For each of 10 crystals of space group I4/mmm, the table gives the elastic constant C44, formation energy and mean nearest-neighbour distance as calculated with SevenNet-l3i5 in SevenNet 0.13.0.

```
crystal     C44 (GPa)  formation energy (eV/atom)  mean nearest-neighbour distance (Å)
Sr2AgO4          36.7                     -1.5643                               2.1518
Hf3C2N          142.8                     -1.3164                               2.2936
Ni2IrSi6         31.1                     -0.4249                               2.3692
Co2Pt3Si10       26.2                     -0.4853                               2.3894
Co4NiGe10        24.7                     -0.1937                               2.4254
Cr2Ga            61.0                     -0.0866                               2.4664
Nb2Se5            5.9                     -0.2987                               2.4970
Ni9Sn2Sb         70.5                     -0.1929                               2.6023
Cd4CCl4           6.3                     -0.3396                               2.6213
CoIrRu2         143.1                      0.0616                               2.6646
```

The values of formation energy span the interval between Sr2AgO4, with -1.5643 eV/atom, and CoIrRu2, with 0.0616 eV/atom. Crystals with a higher formation energy tend to have a larger mean nearest-neighbour distance as well. Cr2Ga is an exception: its formation energy is higher than that of Cd4CCl4 (-0.0866 eV/atom against -0.3396 eV/atom), yet its mean nearest-neighbour distance is smaller (2.4664 Å against 2.6213 Å).